Using r2SCAN in VASP 6.6.1, we calculated the mean nearest-neighbour distance, density and density of states near the Fermi level of 15 crystals that contain nickel, and the results are listed below. For mean atomic mass, the formula is all that is needed, so this column is not a calculated property.

```
crystal       structure  mean nearest-neighbour distance (Å)  density (g/cm³)  mean atomic mass (u)  DOS within 0.2 eV of the Fermi level (states/eV per atom)
NiPtW2             Pmm2                                 2.69             18.0                155.36                                                       0.65
Al4CoNiPt2         Cmmm                                 2.52              9.9                 76.96                                                       0.43
Ni4CuAgSn2         R-3m                                 2.54              9.8                 80.45                                                       0.50
NiCu2Sn            Amm2                                 2.57              9.4                 76.12                                                       0.42
Ni3Pt2Si3Ge2       P3m1                                 2.39              8.7                 79.58                                                       0.43
HfNi2PtSi4           Pm                                 2.35              8.7                 75.41                                                       0.38
Ni3IrSi3Ge           Pm                                 2.31              8.4                 65.65                                                       0.25
Fe3Co2Ni          P-3m1                                 2.45              8.3                 57.35                                                       1.14
ZrNiSn            P-62m                                 2.63              8.3                 89.54                                                       0.36
La2Ni3             Cmce                                 2.66              8.0                 90.78                                                       0.82
LaNi2As2         I4/mmm                                 2.54              7.8                 81.23                                                       0.45
TiZnNi2         Heusler                                 2.52              7.8                 57.66                                                       0.70
ZrNiP2           P4/nmm                                 2.45              6.1                 52.97                                                       0.39
NiPd2Si6         I4/mmm                                 2.42              5.4                 48.89                                                       0.30
NiHS2              Cmcm                                 1.93              3.7                 30.96                                                       0.23
```

The table spans mean nearest-neighbour distance values from 1.93 Å for NiHS2 up to 2.69 Å for NiPtW2. A larger mean nearest-neighbour distance mostly comes with a higher mean atomic mass in this table, though not in every case. Exceptions exist. Take TiZnNi2: its mean nearest-neighbour distance, 2.52 Å, is larger than that of Ni3Pt2Si3Ge2, 2.39 Å. Yet its mean atomic mass, 57.66 u, is lower than that of Ni3Pt2Si3Ge2, 79.58 u. Another pair that does not follow the trend is ZrNiP2 and HfNi2PtSi4. The larger mean nearest-neighbour distance belongs to ZrNiP2, 2.45 Å against 2.35 Å, but ZrNiP2 has the lower mean atomic mass, 52.97 u against 75.41 u. Despite nearly matching mean nearest-neighbour distance (2.69 Å for NiPtW2, 2.66 Å for La2Ni3), the two differ clearly in mean atomic mass, with 155.36 u and 90.78 u.